## Values of formation energy, volume per atom and band gap on the k-point mesh for crystals that contain cobalt

The formation energy, volume per atom and band gap on the k-point mesh shown here for 8 crystals that contain cobalt come from PBE+U calculations run in VASP. Gaps under 0.1 eV are given as zero.

```
crystal      structure  formation energy (eV/atom)  volume per atom (Å³)  gap on the k-point mesh (eV)
Cs2Ga2Co2O7       C2/m                       -1.71                  23.4                          1.77
Cs2Li3CoO4        Ibam                       -1.78                  15.3                          1.56
CoCu2F4         P4_122                       -1.63                  14.1                          0.55
Sr2GaCoO5         Fmmm                       -2.42                  13.8                          0.93
Mg4Co6O13         Fmm2                       -1.78                  13.5                          1.13
Ca2CoSbO6       I4/mmm                       -2.30                  12.2                          1.25
Nb2Co2Ni2O9      P-3c1                       -2.10                  11.1                          2.39
TbCoO3            Pnma                       -2.65                  10.6                          1.41
```

The formation energy ranges from -2.65 eV/atom for TbCoO3 up to -1.63 eV/atom for CoCu2F4. In most cases, the crystals with a higher formation energy also show a larger volume per atom. Nb2Co2Ni2O9 and Sr2GaCoO5 go against the trend. With -2.10 eV/atom against -2.42 eV/atom, Nb2Co2Ni2O9 has the higher formation energy, yet its volume per atom of 11.1 Å³ is smaller than the 13.8 Å³ of Sr2GaCoO5.

Calculations like these don't show whether all of these crystals can actually be made, and some of them exist only on paper.